Maximum gap near the Fermi level and maximum atomic spin moment of point defects in crystals that contain oxygen

Below are 7 point defects in crystals that contain oxygen. The maximum gap near the Fermi level and maximum atomic spin moment in the table come from TASK calculations run in GPAW. Before these calculations, the structures had been relaxed with r2SCAN.

| crystal | crystal structure | defect | max. gap near the Fermi level (eV) | max. spin moment of an atom (μB) |
|---|---|---|---|---|
| La2O3 | P-3m1 | Pb-doped, cell of 45 atoms | 3.850 | 0.20 |
| Zr3TiO8 | P-43m | 12.5% N | 3.247 | 0.27 |
| HfGe3O8 | Cmmm | 12.5% N | 2.521 | 0.39 |
| YBi2ClO4 | P4/mmm | 25% Cd | 2.696 | 0.13 |
| MgZn2O3 | P3m1 | 16.7% N | 0.974 | 0.39 |
| AlGaO3 | R32 | 25% Zn | 5.193 | 0.12 |
| YAlO3 | R32 | 16.7% N | 3.523 | 0.30 |

The maximum gap near the Fermi level and the maximum atomic spin moment tend to move in opposite directions in this table. An exception to this is YAlO3 with 16.7% N compared with YBi2ClO4 with 25% Cd. Its maximum gap near the Fermi level is larger (3.523 eV against 2.696 eV), and still its maximum atomic spin moment (0.30 μB) is larger than that of YBi2ClO4 with 25% Cd (0.13 μB).